### Calculated minimum direct gap and density for crystals that contain zinc

Each of the 12 crystals that contain zinc in the table has its minimum direct gap and density listed, as calculated with r2SCAN+D3(BJ) in VASP 6.6.1.

```
crystal      structure  minimum direct gap (eV)  density (g/cm³)
MgZnO2           P-6m2                    2.586            4.581
Zn2SO4            P2/c                    3.724            3.943
MgZnO2            P3m1                    2.336            4.322
ZnTe       zinc blende                    1.887            5.710
MgZnSe2           P3m1                    2.309            4.270
ZnGa2S4           R-3m                    1.707            3.949
ZnS        zinc blende                    2.792            4.205
ZnSiN2            P3m1                    1.230            4.867
ZnCdSn2O4         P4mm                    1.361            6.684
Li2MgZnF6       P4/mmm                    6.313            3.050
ZnSe            P4/nmm                    2.093            5.418
ZnS           wurtzite                    2.863            4.195
```

- The density and the minimum direct gap tend to move in opposite directions: a higher density usually comes with a smaller minimum direct gap.
- Compare MgZnO2 (P-6m2) with ZnGa2S4. With 4.581 g/cm³, MgZnO2 (P-6m2) has a higher density than ZnGa2S4 (3.949 g/cm³), and still its minimum direct gap of 2.586 eV is larger than that of ZnGa2S4, which is 1.707 eV.
- The highest density in the table belongs to ZnCdSn2O4, at 6.684 g/cm³. At the other end is Li2MgZnF6, with 3.050 g/cm³.